### Sheets that contain molybdenum and their energy above the bulk, mean nearest-neighbour distance and layer spacing

The table holds calculated energy above the bulk, mean nearest-neighbour distance and layer spacing. It covers 10 sheets that contain molybdenum. The calculations used PBE+D3(BJ) in GPAW.

| crystal | form | energy above the bulk (J/m²) | mean nearest-neighbour distance (Å) | layer spacing (Å) |
|---|---|---|---|---|
| Mo4Se5S3 | 2 layers | 0.55 | 2.452 | 6.28 |
| Nb2WMoS8 | 2 layers | 0.62 | 2.418 | 5.90 |
| Mo3SeS5 | 2 layers | 0.55 | 2.414 | 6.09 |
| MoSnSe2S2 | 2 layers | 0.50 | 2.482 | 5.82 |
| ZrMo2O8 | 2 layers | 0.48 | 1.782 | 6.01 |
| MoAsF | 3 layers | 0.48 | 2.311 | 6.07 |
| WMo3S8 | 2 layers | 0.55 | 2.402 | 6.04 |
| W3MoTe7S | 2 layers | 0.58 | 2.678 | 13.41 |
| CdMoTeO6 | 2 layers | 0.53 | 1.867 | 9.12 |
| MoSe2 | 4 layers | 0.58 | 2.527 | 6.35 |

Of the crystals listed, 3 contain tungsten. Mean energy above the bulk: 0.58 J/m². Mean for the remainder: 0.52 J/m². The mean nearest-neighbour distance and the energy above the bulk tend to rise together. A larger mean nearest-neighbour distance usually comes with a higher energy above the bulk. Compare MoSnSe2S2 and Mo3SeS5. The mean nearest-neighbour distance of MoSnSe2S2 is larger: 2.482 Å against 2.414 Å. But its energy above the bulk is lower: 0.50 J/m² against 0.55 J/m².